The table lists net spin moment per atom, Fermi velocity and degree of spin polarisation near the Fermi level for 8 crystals that contain nickel, calculated at the PBEsol level with VASP. The underlying crystal structures were obtained by relaxation with PBE. The mean atomic mass is not a calculated result but follows from the formula.

| crystal | structure | net moment per atom (μB) | mean Fermi velocity (×10⁵ m/s) | degree of spin polarisation (%) | mean atomic mass (u) |
|---|---|---|---|---|---|
| FeCo2Ni | C2/m | 1.6 | 2.635 | 71 | 58.1 |
| Ni3Pd | Fm-3m | 0.5 | 2.157 | 69 | 70.6 |
| CoNiPt2 | Pmmm | 0.8 | 3.077 | 55 | 126.9 |
| GaNi2Ru | Heusler | 0.3 | 1.534 | 44 | 72.0 |
| Ni3Ru | R-3m | 0.3 | 2.318 | 34 | 69.3 |
| Co2NiMo | Pmm2 | 0.5 | 2.391 | 23 | 68.1 |
| FeNiPdIr | Pmmm | 1.2 | 3.106 | 4 | 103.3 |
| Ni2AuIr | Pmmm | 0.2 | 2.024 | 2 | 126.6 |

A higher Fermi velocity tends to go with a larger net spin moment per atom. An exception is CoNiPt2: its Fermi velocity is higher than that of FeCo2Ni (3.077 ×10⁵ m/s against 2.635 ×10⁵ m/s), yet its net spin moment per atom is smaller (0.8 μB against 1.6 μB). Extremes of net spin moment per atom: FeCo2Ni at 1.6 μB and Ni2AuIr at 0.2 μB. The mean net spin moment per atom is 1.0 μB for the 3 crystals that contain cobalt and 0.5 μB for all others.